Below are 12 crystals of space group I4/mmm. For each one, the table shows the density and mean nearest-neighbour distance that come out of our MACE-MPA-0 calculations in MACE 0.3.16.

| crystal | density (g/cm³) | mean nearest-neighbour distance (Å) |
|---|---|---|
| K2HgO2 | 4.539 | 2.2774 |
| TmNi2Si2 | 7.673 | 2.4477 |
| Bi2SO2 | 8.951 | 2.5004 |
| YFe2Ge2 | 7.185 | 2.5073 |
| Ca4P2O | 2.543 | 2.5467 |
| ZrMn4Al8 | 4.640 | 2.5769 |
| FeNi4Pt3 | 13.892 | 2.6250 |
| V4Pd5 | 9.347 | 2.6849 |
| SrGa2Pd2 | 7.003 | 2.7191 |
| ZrPt8 | 18.913 | 2.8172 |
| Zr2Cu | 6.960 | 2.8742 |
| Rb3Ca2Cl7 | 2.417 | 2.8897 |

If we scan the mean nearest-neighbour distance column, Rb3Ca2Cl7 comes out on top and K2HgO2 ends up at the bottom. In this table, mean nearest-neighbour distance and density don't track each other in any clear way.